Listed below are 8 crystals of space group P3m1 that contain nitrogen with their effective hole mass and band gap, as obtained from r2SCAN+rVV10 calculations in VASP. All structures had been relaxed with r2SCAN before these calculations.

| crystal | hole mass (mₑ) | band gap (eV) |
|---|---|---|
| Al3B5N8 | 0.921 | 4.49 |
| Al5BN6 | 0.806 | 4.67 |
| Al3Ga5N8 | 0.804 | 3.00 |
| CaTiN2 | 0.711 | 1.88 |
| ScInN2 | 0.562 | 1.14 |
| Al3In5N8 | 0.433 | 0.86 |
| TiZnN2 | 0.426 | 1.36 |
| TiCdN2 | 0.404 | 0.98 |

Al3In5N8 has the smallest band gap in the table, at 0.86 eV. The largest band gap, 4.67 eV, is found for Al5BN6. A larger band gap mostly goes with a larger effective hole mass in this set. The tendency does not hold in every case. Compare Al5BN6 and Al3B5N8: the former has the larger band gap (4.67 eV against 4.49 eV), but its effective hole mass is smaller (0.806 mₑ against 0.921 mₑ). Averaged over the 4 crystals that contain aluminium, the band gap is 3.25 eV. Over the others it is 1.34 eV.